**Values of Young's modulus and Debye temperature in crystals of space group Pm**

Calculated Young's modulus and Debye temperature (method PET-MAD-S 1.6, code UPET) are tabulated for 8 crystals of space group Pm.

| crystal | Young's modulus (GPa) | elastic Debye temperature (K) |
|---|---|---|
| ZrTa3Si4 | 273.24 | 438.02 |
| GaAuAsP | 54.23 | 200.43 |
| Al2Ga4In2As5N3 | 117.43 | 364.04 |
| Y2GaBSb4 | 84.50 | 268.87 |
| Zr3TiPt4Si4 | 216.09 | 372.31 |
| CsRb3Ba4I12 | 15.44 | 108.27 |
| Al3GaP4 | 121.22 | 504.25 |
| Zn6Be4Te6SeS3 | 76.66 | 287.16 |

A higher Young's modulus mostly goes with a higher Debye temperature. ZrTa3Si4 has a higher Young's modulus than Al3GaP4, 273.24 GPa against 121.22 GPa, but a lower Debye temperature, 438.02 K against 504.25 K. This runs against the trend. ZrTa3Si4 marks the upper end of the Young's modulus range with 273.24 GPa, and CsRb3Ba4I12 the lower end with 15.44 GPa.